For 16 crystals that contain tellurium, the effective hole mass, minimum direct gap and effective electron mass given here were obtained from LDA calculations carried out with FLEUR. Before these calculations, all structures were relaxed with PBEsol. Unlike the other columns, the mean atomic mass is derived from the formula rather than calculated.

| crystal | structure | hole mass (mₑ) | mean atomic mass (u) | minimum direct gap (eV) | electron mass (mₑ) |
|---|---|---|---|---|---|
| Li2Te | antifluorite | 0.45 | 47 | 3.098 | 0.35 |
| K2TeCl6 | Fm-3m | 1.70 | 46 | 2.615 | 0.50 |
| CaTe | rock salt | 0.30 | 84 | 2.465 | 0.34 |
| Ca3Te2Se | P-6m2 | 0.43 | 76 | 2.356 | 0.48 |
| MgTe | zinc blende | 0.39 | 76 | 2.241 | 0.16 |
| KLuTe2 | R-3m | 0.28 | 117 | 2.047 | 0.42 |
| KLaTe2 | R-3m | 0.47 | 108 | 2.011 | 0.54 |
| Ba3Te2Se | P-6m2 | 0.42 | 124 | 1.953 | 0.52 |
| SnTeO4 | Cmmm | 0.61 | 52 | 1.751 | 0.44 |
| MgCdTe2 | P3m1 | 0.27 | 98 | 1.155 | 0.10 |
| ZnTe | wurtzite | 0.21 | 96 | 1.117 | 0.08 |
| PbTe | zinc blende | 0.41 | 167 | 1.045 | 0.47 |
| Mg3Te2Se | P-6m2 | 0.39 | 68 | 0.960 | 0.34 |
| B2Te5 | I4/m | 0.29 | 94 | 0.925 | 0.34 |
| MgZnCd2Te4 | P3m1 | 0.20 | 103 | 0.833 | 0.08 |
| KHgTe | C2/m | 0.69 | 122 | 0.463 | 0.16 |

There is a general tendency for the effective hole mass to be larger in crystals whose effective electron mass is larger. This is not without exceptions. PbTe, whose effective electron mass of 0.47 mₑ is larger than that of KHgTe (0.16 mₑ), has an effective hole mass of 0.41 mₑ, which is smaller than the 0.69 mₑ of KHgTe. The effective hole mass is largest for K2TeCl6, at 1.70 mₑ, and smallest for MgZnCd2Te4, at 0.20 mₑ.